Using VASP with PBEsol, the formation energy, mean nearest-neighbour distance and density were calculated for 7 crystals of space group Pm. The table below shows what came out. Unlike the other columns, the mean atomic mass needs no calculation of this kind. We can work it out from the formula alone.

| crystal | mean atomic mass (u) | formation energy (eV/atom) | mean nearest-neighbour distance (Å) | density (g/cm³) |
|---|---|---|---|---|
| Li4Zn2SiGeO8 | 24 | -2.1556 | 1.80 | 3.848 |
| Fe2Sb2PS | 70 | -0.3518 | 2.32 | 7.220 |
| VNi2Pt3SiGe2 | 103 | -0.4078 | 2.41 | 12.582 |
| In6Sb3As2P | 103 | -0.1071 | 2.66 | 5.543 |
| Zr3Ta5Si8 | 88 | -0.6715 | 2.52 | 9.224 |
| TiV2WO8 | 38 | -2.5302 | 1.91 | 6.192 |
| LuY3S3O3 | 59 | -2.8434 | 2.36 | 5.356 |

The mean nearest-neighbour distance spans a range from 1.80 Å for Li4Zn2SiGeO8 up to 2.66 Å for In6Sb3As2P. These are the smallest and largest values in the table. The mean nearest-neighbour distance and the mean atomic mass tend to go together here. In most cases, a crystal whose mean nearest-neighbour distance is larger also has a mean atomic mass that is higher, although there can be exceptions. One exception is given by Zr3Ta5Si8 and VNi2Pt3SiGe2, with values of mean nearest-neighbour distance of 2.52 Å and 2.41 Å and values of mean atomic mass of 88 u and 103 u. Here the crystal with the larger mean nearest-neighbour distance, Zr3Ta5Si8, has the lower mean atomic mass.